## Films with (0001) faces: density of states near the Fermi level and work function

Here we look at 11 films with (0001) faces. Their density of states near the Fermi level and work function were calculated with r2SCAN+rVV10 in VASP and are given in the table. The crystal structures had been relaxed with PBEsol before these calculations.

```
crystal          crystal structure                     film  DOS within 0.2 eV of the Fermi level (states/eV per atom)  work function (eV)
BaPb3(0001)                      –  14 Å, Pb at the surface                                                        0.4                3.19
Ba5Pb9Sb6(0001)                  –  14 Å, Sb at the surface                                                        0.6                3.45
La2Al3Au3(0001)                  –   9 Å, Au at the surface                                                        0.6                3.67
NbSi2(0001)                 P6_222                   10.9 Å                                                        0.7                4.13
NbGe2(0001)                 P6_222                    6.8 Å                                                        0.7                4.26
TaSi2(0001)                 P6_422                    6.6 Å                                                        0.8                4.27
TaGe2(0001)                 P6_222                    6.7 Å                                                        0.9                4.41
Nb3Te4(0001)                P6_3/m                    9.0 Å                                                        0.9                4.50
Ni3S2(0001)                    R32                    7.0 Å                                                        1.0                5.39
Ti3In(0001)                      –   7 Å, In at the surface                                                        2.0                4.31
Pd(0001)                  P6_3/mmc                   11.3 Å                                                        2.1                5.34
```

The density of states near the Fermi level and the work function mostly rise together here. The tendency does not hold everywhere. Compare Ti3In(0001) and Nb3Te4(0001): the density of states near the Fermi level is 2.0 states/eV per atom for Ti3In(0001) and 0.9 states/eV per atom for Nb3Te4(0001), while the work function is 4.31 eV for Ti3In(0001) and 4.50 eV for Nb3Te4(0001), so the work function of Ti3In(0001) is smaller. The work function spans from 3.19 eV for BaPb3(0001) to 5.39 eV for Ni3S2(0001).